# Calculated formation energy, density and volume per atom for crystals of space group P4/mmm

For 10 crystals of space group P4/mmm, the formation energy, density and volume per atom were calculated at the PBE level using VASP. The results are collected in the following table.

```
crystal    formation energy (eV/atom)  density (g/cm³)  volume per atom (Å³)
Mn2Cr2C                        0.0825             7.13                  10.5
Fe4Co3Ni                      -0.0237             8.28                  11.5
TaAl5CuW                      -0.1555             7.66                  15.3
ZnAlNi6C2                     -0.1584             7.24                  10.7
La2Al8Mo                      -0.2053             4.20                  21.2
LiSbS2                        -0.6226             3.97                  20.2
LiCuBr2                       -0.8774             4.73                  20.2
LiAgO                         -0.9298             5.87                  12.3
KLaNb2Se6                     -0.9785             5.29                  26.3
BaSrTi2O6                     -3.1217             5.46                  12.7
```

A larger volume per atom mostly goes with a lower density in this table. An exception: KLaNb2Se6 has a larger volume per atom than LiSbS2 (26.3 Å³ and 20.2 Å³), but the density of KLaNb2Se6, 5.29 g/cm³, is higher than that of LiSbS2, 3.97 g/cm³. Why is KLaNb2Se6 denser than LiSbS2 despite its larger volume per atom? Its atoms are heavier on average (83.8 u against 48.2 u), and density is mean atomic mass over volume per atom. A further exception is Fe4Co3Ni. Its volume per atom is larger than that of Mn2Cr2C (11.5 Å³ against 10.5 Å³), yet its density is higher (8.28 g/cm³ against 7.13 g/cm³). The mean atomic mass of Fe4Co3Ni is 57.4 u, that of Mn2Cr2C is 45.2 u. This difference outweighs the larger volume per atom of Fe4Co3Ni, and so Fe4Co3Ni is denser than Mn2Cr2C. At one end of the volume per atom range stands KLaNb2Se6 with 26.3 Å³. At the other end stands Mn2Cr2C with 10.5 Å³.